Density of states near the Fermi level and maximum atomic spin moment in crystals of four elements

The density of states near the Fermi level and maximum atomic spin moment shown here were calculated for 9 crystals of four elements with GPAW at the LDA level. The geometries come from a prior relaxation with PBE.

\begin{tabular}{lrrr}
\hline
crystal & structure & DOS within 0.2 eV of the Fermi level (states/eV per atom) & max. spin moment of an atom (μB) \\
\hline
HfVNiSi2 & I-4m2 & 0.992 & 0.0 \\
Fe2Co4SiPb & R-3m & 0.683 & 2.6 \\
ZnCoNiSn & P4mm & 0.667 & 0.5 \\
K2RuBr3Cl3 & R3m & 0.630 & 1.4 \\
TiCoCuPd & P4mm & 0.452 & 0.0 \\
Nb2CrWN4 & P-3m1 & 0.393 & 0.0 \\
FeCo2NiB4 & Pm & 0.336 & 0.0 \\
Sr2HfRuO6 & C2/m & 0.307 & 1.4 \\
Cs2TlNiF6 & Fm-3m & 0.299 & 0.9 \\
\hline
\end{tabular}

No crystal in the table exceeds the density of states near the Fermi level of HfVNiSi2, 0.992 states/eV per atom, and none falls below that of Cs2TlNiF6, 0.299 states/eV per atom. Across these crystals, the density of states near the Fermi level varies without a clear dependence on the maximum atomic spin moment.